### Calculated minimum direct gaps of crystals that contain zinc

I calculated minimum direct gaps for 7 crystals that contain zinc with HSE06, using VASP 6.6.1. The results are collected in the table below. The crystal structures were relaxed beforehand with r2SCAN. The mean atomic mass is given by the formula and was not part of the calculations.

```
crystal	structure	minimum direct gap (eV)	mean atomic mass (u)
V2ZnO6	C2/m	3.630	29
Zn7SeS6	Imm2	3.010	52
MgZnSe2	R3m	2.750	62
Zn2SiGeSb4	I-4	0.862	90
Zn2BeSeS2	I-4m2	3.564	47
Zn3SeS2	P3m1	2.731	57
MgZn2Te3	Cmc2_1	2.499	90
```

In most cases a higher mean atomic mass goes along with a smaller minimum direct gap. MgZnSe2 and Zn3SeS2 are an exception. MgZnSe2 has the higher mean atomic mass (62 u against 57 u). Yet its minimum direct gap is larger, at 2.750 eV against 2.731 eV. The largest minimum direct gap in the table belongs to V2ZnO6 (3.630 eV), the smallest to Zn2SiGeSb4 (0.862 eV).